### Degree of spin polarisation near the Fermi level, density of states near the Fermi level and net spin moment per atom of elemental crystals

Calculations with PBEsol in SIESTA 5.4.2 gave the degree of spin polarisation near the Fermi level, density of states near the Fermi level and net spin moment per atom of 6 elemental crystals, which are collected in the table.

```
crystal,degree of spin polarisation (%),DOS within 0.2 eV of the Fermi level (states/eV per atom),net moment per atom (μB)
Ti (Pm-3n),15.09,2.381,0.4
Mn (bcc),43.64,1.979,0.7
Ni (R-3m),80.79,1.778,0.6
Co (bcc),80.53,1.500,1.7
Co (I4/mmm),78.51,1.358,1.7
Co (hcp),61.16,0.844,1.6
```

The density of states near the Fermi level ranges from 0.844 states/eV per atom for Co (hcp) to 2.381 states/eV per atom for Ti. A larger net spin moment per atom mostly goes together with a lower density of states near the Fermi level in this table. Compared with Co (hcp), Co (bcc) has a larger net spin moment per atom, 1.7 μB against 1.6 μB. Its density of states near the Fermi level, however, is higher: 1.500 states/eV per atom against 0.844 states/eV per atom. For the 3 entries that contain cobalt, the mean density of states near the Fermi level comes to 1.234 states/eV per atom. The rest of the table averages 2.046 states/eV per atom.